# Maximum gap near the Fermi level and substitution energy, point defects in crystals that contain ruthenium

Entries: 6 point defects in crystals that contain ruthenium. For each, maximum gap near the Fermi level and substitution energy as calculated with r2SCAN (VASP 6.6.1).

<table>
<tr><th>crystal</th><th>crystal structure</th><th>defect</th><th>max. gap near the Fermi level (eV)</th><th>substitution energy (eV)</th></tr>
<tr><td>RuP3</td><td>P-1</td><td>Te-doped, cell of 48 atoms</td><td>1.072</td><td>3.098</td></tr>
<tr><td>TiRuTe</td><td>half-Heusler</td><td>As-doped, cell of 24 atoms</td><td>0.923</td><td>0.411</td></tr>
<tr><td>RuS2</td><td>Pa-3</td><td>N-doped, cell of 24 atoms</td><td>0.918</td><td>3.257</td></tr>
<tr><td>Ru4Si3Ge</td><td>R3</td><td>Al-doped, cell of 32 atoms</td><td>0.245</td><td>-0.903</td></tr>
<tr><td>RuSi</td><td>P2_13</td><td>Tc-doped, cell of 32 atoms</td><td>0.217</td><td>0.352</td></tr>
<tr><td>Al2Ru</td><td>Fddd</td><td>Pb-doped, cell of 48 atoms</td><td>0.201</td><td>3.624</td></tr>
</table>

The table gives no clear link between maximum gap near the Fermi level and substitution energy. Energies are for neutral defects, with atoms taken from or returned to the pure elements.